**Calculated maximum atomic spin moment and maximum gap near the Fermi level for point defects in crystals that contain germanium**

This table holds calculated maximum atomic spin moment and maximum gap near the Fermi level for 6 point defects in crystals that contain germanium. The method was vdW-DF-cx, run in SIESTA. The geometries come from an earlier relaxation with r2SCAN.

```
crystal  crystal structure                            defect  max. spin moment of an atom (μB)  max. gap near the Fermi level (eV)
K2GeF6               P-3m1  F interstitial, cell of 28 atoms                              0.60                                4.42
TiGeO4              I4_1/a        Nb-doped, cell of 24 atoms                              0.29                                2.66
Ge3N4               P6_3/m        Li-doped, cell of 42 atoms                              0.61                                1.68
MgGeO3                 R-3        Au-doped, cell of 40 atoms                              0.48                                1.67
Si3GeO8               Immm        Fe-doped, cell of 36 atoms                              1.54                                0.74
GeO2              P4_2/mnm         N-doped, cell of 24 atoms                              0.71                                0.62
```

On the whole, a crystal with a larger maximum gap near the Fermi level has a smaller maximum atomic spin moment. This is a tendency, not a law. The F interstitial in K2GeF6 is an exception. Its maximum gap near the Fermi level is larger than that of Nb-doped TiGeO4 (4.42 eV against 2.66 eV). Yet its maximum atomic spin moment is larger: 0.60 μB against 0.29 μB. Of all the crystals here, the F interstitial in K2GeF6 has the largest maximum gap near the Fermi level: 4.42 eV. At the other end sits N-doped GeO2, with 0.62 eV.